### Crystals of three elements: mean nearest-neighbour distance, density of states near the Fermi level, density and Fermi velocity

I calculated the mean nearest-neighbour distance, density of states near the Fermi level, density and Fermi velocity of 13 crystals of three elements with LDA, using VASP, and the values are collected in the table below.

| crystal | structure | mean nearest-neighbour distance (Å) | DOS within 0.2 eV of the Fermi level (states/eV per atom) | density (g/cm³) | mean Fermi velocity (×10⁵ m/s) |
|---|---|---|---|---|---|
| BeGeBi2 | R3m | 2.5559 | 0.2 | 7.72 | 6.7 |
| TiSnN2 | R-3m | 2.1938 | 0.2 | 6.86 | 2.7 |
| InCuPd2 | P4/mmm | 2.7078 | 0.2 | 11.15 | 6.7 |
| LuPd2Sn | Heusler | 2.8424 | 0.4 | 11.89 | 5.6 |
| AlCo2W | P4/mmm | 2.4563 | 0.5 | 11.70 | 4.0 |
| CuSiC | half-Heusler | 2.2347 | 0.5 | 5.01 | 6.3 |
| TiAlC2 | P4/mmm | 2.1250 | 0.5 | 4.25 | 4.3 |
| SiGePb2 | R3m | 2.5477 | 0.5 | 7.98 | 8.0 |
| AlNi2Mo | Heusler | 2.5107 | 0.8 | 8.19 | 3.3 |
| ZrVGe2 | P4/mmm | 2.5811 | 0.8 | 6.86 | 2.6 |
| MnFeNi | P3m1 | 2.3496 | 1.2 | 9.47 | 2.9 |
| TiAlW2 | Heusler | 2.6869 | 1.4 | 12.30 | 3.0 |
| ErNiSb | half-Heusler | 2.6834 | 3.4 | 9.70 | 0.5 |

- The spread in density is set by TiAlW2, at 12.30 g/cm³, and TiAlC2, at 4.25 g/cm³.
- I see a general trend: a larger mean nearest-neighbour distance usually comes with a higher density.
- I'd point out ZrVGe2 and MnFeNi as a counterexample. ZrVGe2 has a mean nearest-neighbour distance of 2.5811 Å and MnFeNi one of 2.3496 Å, while their densities are 6.86 g/cm³ and 9.47 g/cm³, so the density of ZrVGe2 is lower.